### Results for point defects in crystals that contain vanadium: change in volume per atom and distance to the site's neighbours

The following table contains 12 point defects in crystals that contain vanadium. For each, the change in volume per atom and distance to the site's neighbours were computed with PBE in VASP.

```
crystal,crystal structure,defect,change in volume (%),mean distance to neighbours (Å)
V2B3,Cmcm,8.33% C,-0.624,1.6667
VO2,P4_2/mnm,"W-doped, cell of 24 atoms",3.089,1.9376
KVH3,cubic perovskite,"Cr-doped, cell of 40 atoms",0.110,1.9439
NbVO5,Cc,5% N,1.245,1.9709
V2CN,P4/mmm,"Ta-doped, cell of 32 atoms",2.000,2.1286
TaVC2,R-3m,25% Mo,1.734,2.1776
VSiC2,P3m1,12.5% P,6.091,2.2712
VWN2,Pmm2,25% Sn,3.586,2.2893
V3C2F,P-4m2,8.33% Sn,4.965,2.4044
VInCd2As4,I-4,"Au-doped, cell of 32 atoms",-0.943,2.5796
TiVSi4,P2_1/m,"Mo-doped, cell of 24 atoms",0.976,2.6662
V6GaSi,Pm-3,"As-doped, cell of 32 atoms",0.325,2.6692
```

Sorting the crystals by change in volume per atom does not bring out any consistent trend in the distance to the site's neighbours.